Elastic constant C13, estimated Vickers hardness and Debye temperature, computed for crystals of space group P3m1 that contain nitrogen

Below you'll find the elastic constant C13, estimated Vickers hardness and Debye temperature of 7 crystals of space group P3m1 that contain nitrogen. Everything was calculated in tblite 0.8.0 at the GFN1-xTB level.

```
crystal,C13 (GPa),estimated Vickers hardness (GPa),elastic Debye temperature (K)
Ga6As5N,31.64,4.0,272.28
Al2Ga6As7N,32.83,4.2,285.27
Al2Ga4As5N,35.30,3.8,278.16
AlIn3P3N,43.61,3.6,275.43
Ga3InAsN3,53.42,4.6,308.07
B2PN,80.12,26.3,1187.40
B3P2N,88.45,21.4,1052.25
```

Roughly speaking, crystals with a higher elastic constant C13 tend to have a higher Debye temperature too. AlIn3P3N and Al2Ga6As7N don't follow the trend. The elastic constant C13 of AlIn3P3N is 43.61 GPa, that of Al2Ga6As7N 32.83 GPa, yet AlIn3P3N has the lower Debye temperature: 275.43 K against 285.27 K.